# Table of change in volume per atom and distance to the site's neighbours for point defects in crystals that contain aluminium

This table holds calculated change in volume per atom and distance to the site's neighbours for 16 point defects in crystals that contain aluminium. The calculations used PBEsol and were run in Quantum ESPRESSO 7.5.

```
crystal     crystal structure                                                               defect  change in volume (%)  mean distance to neighbours (Å)
AlGaO3                    R32                                                               25% Co                  −1.9                           1.9278
Al7Sb6As                  R3m                                                             14.3% Zn                  −1.0                           2.6357
Al2Cu2Rh                  R3m                                                               25% Si                  −0.9                           2.5974
AlInAsP                   R3m                                                               25% Sn                   1.1                           2.6765
Al4CuRh                  I422                                           Li-doped, cell of 24 atoms                   0.3                           2.5768
AlGaInN3                 P3m1                                           Pb-doped, cell of 36 atoms                   3.4                           2.3021
Al2B3N5                   R3m                                           Ge-doped, cell of 40 atoms                   0.0                           1.8165
Nb6AlSb                  Pm-3                                                             12.5% Pb                   0.6                           2.9897
AlGa3P4                 P-42m                    16.7% Si, +2.4% biaxial strain in the (001) plane                  −1.6                           2.3241
Al2Ga3InP6               Pmm2                                           Zn-doped, cell of 24 atoms                  −0.5                           2.3436
Sc4AlN5                  Immm                                                               10% Ge                  11.8                           2.5566
ScAlO3                    R32                                           In-doped, cell of 40 atoms                   2.4                           2.1526
AlRu                CsCl type                                           In-doped, cell of 32 atoms                   1.5                           2.6402
Sc2AlN3                  Immm  Ti-doped, −1.5% biaxial strain in the (001) plane, cell of 30 atoms                   0.3                           2.1107
AlGa2N3                  P3m1                                                              16.7% O                   2.2                           2.0180
Al3B4N7                   R3m                                                              14.3% C                   1.3                           1.5852
```

The distance to the site's neighbours is largest for Nb6AlSb with 12.5% Pb (2.9897 Å) and smallest for Al3B4N7 with 14.3% C (1.5852 Å). Across the table, the change in volume per atom and the distance to the site's neighbours vary without a clear pattern between them. The 6 crystals that contain nitrogen have a mean distance to the site's neighbours of 2.0648 Å, the others a mean of 2.4864 Å.